Crystals of three elements: band gap, shear modulus and refractive index

PBEsol calculations in VASP 6.6.1 gave the band gap, shear modulus and refractive index listed here for 20 crystals of three elements.

```
crystal         structure  band gap (eV)  shear modulus (GPa)  long-wavelength refractive index
NaPF6               Fm-3m          7.232                    9                             1.291
Li2HF                C2/m          4.833                   47                             1.670
BaClF              P4/nmm          5.225                   21                             1.753
K7NaS4              P-43m          2.269                    9                             1.796
SrBrF              P4/nmm          5.022                   24                             1.825
KNa3O2              Pn-3m          1.514                   14                             1.832
Ca6GeO8             Fm-3m          2.715                   73                             1.911
RbYO2                R-3m          3.573                   52                             1.940
CaSnO3                R-3          3.038                   58                             1.971
BaIF               P4/nmm          3.770                   17                             1.976
CaHgO2               R-3m          2.232                   18                             2.068
Li8Se3O             Pm-3m          2.332                    8                             2.074
Mg2SeS              P-4m2          2.707                   16                             2.106
CaCS3                R-3c          1.317                   12                             2.252
La2SO2              P-3m1          2.969                   53                             2.320
Mg3AsH3             Pm-3m          1.858                   35                             2.494
CsLaTe2              R-3m          1.502                   14                             2.519
SrTiO3   cubic perovskite          1.813                  117                             2.522
ScIn2N3              Immm          0.828                  105                             3.114
ZrCoBi       half-Heusler          1.002                   69                             4.484
```

The band gap mostly falls as the refractive index rises: a higher refractive index tends to come with a smaller band gap. La2SO2 goes against this: its refractive index is higher than that of KNa3O2 (2.320 against 1.832), yet its band gap is larger (2.969 eV against 1.514 eV). The refractive index is highest for ZrCoBi, at 4.484, and lowest for NaPF6, at 1.291. The refractive index hardly separates K7NaS4 (1.796) from SrBrF (1.825), but the band gap does: 2.269 eV against 5.022 eV. Averaged over the 5 crystals that contain fluorine, the refractive index is 1.703, against 2.360 for the remainder.